The table below lists the maximum atomic spin moment, density of states near the Fermi level and degree of spin polarisation near the Fermi level of 10 crystals that contain cerium, all calculated with LDA in FLEUR. Before these calculations were made, each structure was relaxed using PBEsol.

```
crystal    structure  max. spin moment of an atom (μB)  DOS within 0.2 eV of the Fermi level (states/eV per atom)  degree of spin polarisation (%)
CeGa2Ni2      I4/mmm                             0.300                                                        1.6                             20.9
CePt            Cmcm                             0.329                                                        3.1                             42.6
CeAl4         I4/mmm                             0.485                                                        1.5                             44.5
CePt       CsCl type                             0.544                                                        3.2                             47.7
Ba2CeRuO6      Fm-3m                             1.081                                                        0.5                             54.3
CeTl3F6        Fm-3m                             0.636                                                        0.6                             67.9
CeAu2Si2      I4/mmm                             0.569                                                        1.8                             71.5
Ce2CuO4       I4/mmm                             0.567                                                        1.6                             74.6
Na3CeF6        Fm-3m                             0.773                                                        0.5                             89.2
Ce2AsICl2       P4mm                             0.971                                                        3.7                             96.6
```

The maximum atomic spin moment and the degree of spin polarisation near the Fermi level broadly rise together: the crystals with a larger maximum atomic spin moment are, for the most part, those with a higher degree of spin polarisation near the Fermi level. Compare Ba2CeRuO6 with Ce2CuO4. The maximum atomic spin moment of Ba2CeRuO6 is larger (1.081 μB against 0.567 μB), while its degree of spin polarisation near the Fermi level is lower (54.3 % against 74.6 %).